### Elastic constant C44, lattice parameter a and shear modulus of crystals of space group F-43m that contain ruthenium

Values of elastic constant C44, lattice parameter a and shear modulus for 6 crystals of space group F-43m that contain ruthenium are given below. They were computed with UPET using PET-OMat-S.

| crystal | C44 (GPa) | a (Å) | shear modulus (GPa) |
|---|---|---|---|
| AlNiRhRu | 141 | 5.94 | 82.3 |
| MnGaPtRu | 107 | 6.10 | 79.0 |
| AlCoNiRu | 132 | 5.82 | 64.7 |
| AlAgRhRu | 88 | 6.18 | 49.7 |
| AlAgPtRu | 75 | 6.23 | 44.5 |
| AlGaRu4O8 | 16 | 8.51 | 32.5 |

- Among the crystals listed, lattice parameter a is largest for AlGaRu4O8 and smallest for AlCoNiRu, with 8.51 Å and 5.82 Å respectively.
- Crystals with a larger lattice parameter a tend to have a lower elastic constant C44.
- AlNiRhRu departs from the tendency relative to AlCoNiRu: lattice parameter a 5.94 Å against 5.82 Å, elastic constant C44 141 GPa against 132 GPa. Its elastic constant C44 is thus higher although its lattice parameter a is larger.